## Table of distance to the site's neighbours and change in volume per atom for point defects in crystals that contain oxygen

Ran 12 point defects in crystals that contain oxygen in UPET with PET-OMat-S. The table lists the resulting distance to the site's neighbours and change in volume per atom.

```
crystal    crystal structure                      defect  mean distance to neighbours (Å)  change in volume (%)
LiTiO2                  R-3m  Al-doped, cell of 28 atoms                           1.9416                -1.653
MgZn2CdO4                 Cm  Cu-doped, cell of 32 atoms                           2.0322                -0.409
LiNbO3                   R3c  Ti-doped, cell of 40 atoms                           2.0182                -0.038
SrCuO2                P4/mmm                    8.33% Al                           1.8596                 0.130
BiFeO3                   R3c  Ti-doped, cell of 30 atoms                           2.0152                 0.351
Ti2O               CdI2 type                       25% V                           2.1470                 0.451
K2NbBiO6               Fm-3m   F-doped, cell of 30 atoms                           2.2218                 2.326
WMoO6                   P4/n                     8.33% N                           1.7158                 2.848
AlGa3O6                   R3  Zr-doped, cell of 40 atoms                           2.0987                 2.925
AlGaO3                   R-3  Hg-doped, cell of 40 atoms                           2.3415                 3.424
K2RuMoO6              P4/mmm  In-doped, cell of 40 atoms                           2.1522                 5.368
HfTiO4               P-42_1m  Cl-doped, cell of 24 atoms                           2.4788                 5.648
```

Where the change in volume per atom is larger, the distance to the site's neighbours is mostly larger as well. Not all pairs follow. For WMoO6 with 8.33% N, change in volume per atom is 2.848 % and distance to the site's neighbours is 1.7158 Å. For Cu-doped MgZn2CdO4, change in volume per atom is -0.409 % and distance to the site's neighbours is 2.0322 Å. So the larger change in volume per atom comes with the smaller distance to the site's neighbours here. The change in volume per atom of Cl-doped HfTiO4 is the largest here, 5.648 %. That of Al-doped LiTiO2 is the smallest, -1.653 %.